Here we compare 13 crystals that contain titanium in terms of their density, formation energy and mean nearest-neighbour distance. The values were computed with r2SCAN, using VASP. It should be kept in mind that the mean atomic mass follows from the formula alone and is not a computed result.

```
crystal     structure  mean atomic mass (u)  density (g/cm³)  formation energy (eV/atom)  mean nearest-neighbour distance (Å)
ZrTi3O8          Pmmm                 30.23              4.5                     -3.4114                                 1.97
LaTi2AlO6      Pmn2_1                 35.76              5.2                     -3.2276                                 1.91
HfTiNb2O8          Pm                 45.01              6.4                     -3.1885                                 1.99
Ti2NbMoO8        C222                 34.38              4.6                     -2.8768                                 1.97
Zr2HfTi3N6       C2/m                 49.05              7.5                     -1.9270                                 2.19
Ti3Nb2VN6        Amm2                 38.70              6.6                     -1.5694                                 2.12
ZrTi2C3         P-3m1                 37.17              5.5                     -0.9955                                 2.22
Ti4Mo2CN        P-3m1                 51.17              6.4                     -0.6882                                 2.29
TiNbAl2Ru        I4mm                 59.16              6.4                     -0.4598                                 2.65
TiTa2Cr2C5     I4/mmm                 57.38              9.2                     -0.4538                                 2.10
TiTaSi3Ge        C222                 64.28              7.3                     -0.4260                                 2.53
TiAl4Mo          Amm2                 41.96              4.6                     -0.3384                                 2.67
TiNi2RuSi8       P2/m                 40.92              4.8                     -0.2826                                 2.34
```

Crystals with a higher formation energy mostly show a larger mean nearest-neighbour distance too, even if a few do not follow this pattern. One exception is TiTa2Cr2C5: its formation energy of -0.4538 eV/atom is higher than that of ZrTi2C3 (-0.9955 eV/atom), but its mean nearest-neighbour distance, 2.10 Å, is smaller than the 2.22 Å of ZrTi2C3. The formation energy spans a range from -3.4114 eV/atom for ZrTi3O8 to -0.2826 eV/atom for TiNi2RuSi8.